The values of maximum shift of a host atom and defect formation energy shown here for 12 tin interstitials in crystals that contain tin were obtained from calculations with MACE-MPA-0, run in MACE.

\begin{tabular}{lrrrr}
\hline
crystal & crystal structure & defect & max. shift of a host atom (Å) & defect formation energy (eV) \\
\hline
ZrTiSn2S8 & C2/m & Sn interstitial, cell of 25 atoms & 0.34 & -0.483 \\
Ba2ZrSnO6 & P4/mmm & Sn interstitial, cell of 31 atoms & 0.77 & 8.031 \\
Si2Ge3Sn & Cm & Sn interstitial, cell of 37 atoms & 2.58 & 2.558 \\
Si4SnC5 & Cm & Sn interstitial, cell of 31 atoms & 1.40 & 10.059 \\
Cd2SnO4 & Pbam & Sn interstitial, cell of 29 atoms & 2.31 & 4.020 \\
CoCu2SnS4 & I-42m & Sn interstitial, cell of 33 atoms & 1.43 & 1.872 \\
SiSn & wurtzite & Sn interstitial, cell of 37 atoms & 3.75 & 1.668 \\
Ge3Sn & P3m1 & Sn interstitial, cell of 33 atoms & 2.99 & 0.897 \\
Si3Sn & C2 & Sn interstitial, cell of 33 atoms & 3.32 & 0.692 \\
SnC & wurtzite & Sn interstitial, cell of 37 atoms & 0.77 & 3.688 \\
InAg6Sn & P4/mmm & Sn interstitial, cell of 33 atoms & 0.63 & 2.178 \\
ZrHf2SnO8 & I-42m & Sn interstitial, cell of 25 atoms & 1.09 & 8.197 \\
\hline
\end{tabular}

No clear connection between maximum shift of a host atom and defect formation energy can be seen among these crystals. The energies listed are those of neutral defects, where atoms are exchanged with the pure elements.